Films with (10-10) faces: calculated mean nearest-neighbour distance and surface energy

We calculated the mean nearest-neighbour distance and surface energy of 8 films with (10-10) faces with MACE-MPA-0 as implemented in MACE, and the table that follows reports the values obtained.

```
crystal,crystal structure,film,mean nearest-neighbour distance (Å),surface energy (J/m²)
WMo2(10-10),CdI2 type,11.5 Å,2.66,3.1
Fe2Si(10-10),P-3m1,6.7 Å,2.36,2.3
Co2Pd(10-10),CdI2 type,11.4 Å,2.44,1.8
ScInN2(10-10),R-3m,5.6 Å,2.10,1.8
HfTiN2(10-10),P-3m1,8.0 Å,2.12,1.6
BP(10-10),wurtzite,11.1 Å,1.92,1.5
Zr6ZnSb2(10-10),P-62m,19.8 Å,2.85,1.3
CdTe(10-10),wurtzite,16.2 Å,2.84,0.2
```

The mean nearest-neighbour distance of Zr6ZnSb2(10-10), 2.85 Å, is the largest in the set, whereas that of BP(10-10), 1.92 Å, is the smallest. The values of surface energy give no useful indication of the mean nearest-neighbour distance within this set of crystals.